Calculated values (LAK, VASP 6.6.1) of the maximum atomic spin moment and gap between filled and empty levels are listed for 8 point defects in crystals that contain tellurium. Before these calculations, the structures had been relaxed with r2SCAN.

\begin{tabular}{lrrrr}
\hline
crystal & crystal structure & defect & max. spin moment of an atom (μB) & gap between filled and empty levels (eV) \\
\hline
SrHfSb2Te2 & P4mm & Hf-on-Sb antisite, cell of 24 atoms & 0.38 & 0.00 \\
MnBi2Te4 & – & 12.5\% Sn, sheet & 4.37 & 0.00 \\
InBi2SbTe4S2 & – & Bi-on-Te antisite (site 4 of 4), sheet, cell of 20 atoms & 0.28 & 0.24 \\
Cd2TeSe & R3m & Sb-doped, cell of 28 atoms & 0.24 & 0.32 \\
SbTeCl & – & Sb vacancy, sheet, cell of 35 atoms & 0.20 & 0.36 \\
Li4Nb3Mn3Te2O16 & Cm & Mn-on-Li antisite (site 4 of 4), cell of 28 atoms & 4.50 & 0.41 \\
Mg3Te2Se & I-4m2 & Mg vacancy (next to 4 Te), cell of 29 atoms & 0.24 & 0.58 \\
Mg4Te3Se & P-4m2 & P-doped, cell of 32 atoms & 0.32 & 0.82 \\
\hline
\end{tabular}

There is no clear relation between the gap between filled and empty levels and the maximum atomic spin moment of these crystals.